The table lists the density, net spin moment per atom and formation energy of 7 crystals of space group C2, all calculated with PBE in Quantum ESPRESSO. Volumes from PBE tend to be slightly too large, which makes the densities slightly too low.

| crystal | density (g/cm³) | net moment per atom (μB) | formation energy (eV/atom) |
|---|---|---|---|
| V2FeAuO7 | 5.3 | 0.5 | -1.704 |
| AlFeN2O8 | 2.9 | 0.4 | -0.634 |
| V2MnAuO7 | 5.3 | 0.4 | -1.797 |
| Cs2VBiO4 | 4.8 | 0.2 | -1.564 |
| Na4IrRuO6 | 5.7 | 0.2 | -1.256 |
| Li8V2SbAsO12 | 4.0 | 0.2 | -1.943 |
| V2AuRuO7 | 5.9 | 0.1 | -1.589 |

No clear connection between the net spin moment per atom and the formation energy appears among these crystals.